## Point defects in crystals that contain nitrogen: calculated distance to the site's neighbours and change in volume per atom

We consider 12 point defects in crystals that contain nitrogen. Their distance to the site's neighbours and change in volume per atom were calculated at the PET-OMat-S level with UPET 0.3.1 and are listed in the table.

```
crystal,crystal structure,defect,mean distance to neighbours (Å),change in volume (%)
B2PN,P-4m2,12.5% S,1.9160,-0.12
AlGaPN,P3m1,"Ge-doped, cell of 32 atoms",2.0158,0.86
KLiSnN2,P-4m2,"Ga-doped, cell of 30 atoms",2.0373,-1.82
Al2Ga4P3N3,P3m1,16.7% C,2.0596,0.65
AlGa3PN3,Cm,8.33% Zn,2.1432,-0.80
WMoN,I4_1md,25% B,2.1457,2.60
Si3Ge3N8,R-3m,"Bi-doped, cell of 28 atoms",2.1649,4.76
ZrAlN2,P-3m1,12.5% C,2.2162,2.05
YScInN3,Imm2,"Ti-doped, −1% biaxial strain in the (100) plane, cell of 30 atoms",2.2199,-0.54
InN,wurtzite,25% Cd,2.2424,1.41
YN,rock salt,6.25% Zr,2.3325,-1.47
Al2PN,P3m1,25% Si,2.3761,-0.25
```

The data give no clear sign that the change in volume per atom depends on the distance to the site's neighbours. Of all entries, Al2PN with 25% Si shows the largest distance to the site's neighbours and B2PN with 12.5% S the smallest, at 2.3761 Å and 1.9160 Å respectively.